For 7 crystals of space group Amm2 that contain zinc I have computed the volume per atom and band gap with r2SCAN, using VASP. The results are collected in the table below. The column of mean atomic masses stands apart from the others: its values follow from the composition alone.

| crystal | mean atomic mass (u) | volume per atom (Å³) | band gap (eV) |
|---|---|---|---|
| SrCa3Zn2As4 | 63.83 | 29.2 | 0.616 |
| SrCa3Zn2P4 | 46.25 | 27.0 | 0.701 |
| Zn4Se3S | 66.31 | 21.9 | 1.941 |
| SrCa3Zn2N4 | 39.46 | 16.9 | 1.027 |
| Y2Mg3Zn5 | 57.76 | 20.4 | 0.000 |
| ZnSiO3 | 28.29 | 13.0 | 3.493 |
| ZnHg3Se4 | 122.88 | 27.8 | 0.000 |

Of the crystals in the table, SrCa3Zn2As4 has the largest volume per atom, 29.2 Å³, and ZnSiO3 the smallest, 13.0 Å³. Looking down the table, I see that the crystals with a higher mean atomic mass mostly show a larger volume per atom too. I note an exception in Zn4Se3S and SrCa3Zn2As4. Although Zn4Se3S has a higher mean atomic mass (66.31 u) than SrCa3Zn2As4 (63.83 u), its volume per atom of 21.9 Å³ is smaller than the 29.2 Å³ found for SrCa3Zn2As4. Along SrCa3Zn2N4 16.9 Å³, SrCa3Zn2P4 27.0 Å³, SrCa3Zn2As4 29.2 Å³, with one element replaced by the next one down its group each time, the volume per atom increases without interruption.